## Crystals of space group P4/mmm: calculated Fermi velocity and mean nearest-neighbour distance

The table below lists the calculated Fermi velocity and mean nearest-neighbour distance of 8 crystals of space group P4/mmm. All values were obtained with MS2 in VASP.

```
crystal  mean Fermi velocity (×10⁵ m/s)  mean nearest-neighbour distance (Å)
LiZn                             10.923                               2.6177
NbRu2Mo                           4.641                               2.7002
Zr2SN                             8.041                               2.4573
TaCo2Ir                           3.821                               2.6136
TiNbRu2                           3.777                               2.6610
HfMoCN                            5.162                               2.1816
CdSnSe2                           7.448                               2.8984
TaNbW2                            7.018                               2.7781
```

Across these crystals, knowing the mean nearest-neighbour distance says little about the Fermi velocity. The values of the mean nearest-neighbour distance span from 2.1816 Å, found for HfMoCN, to 2.8984 Å, found for CdSnSe2.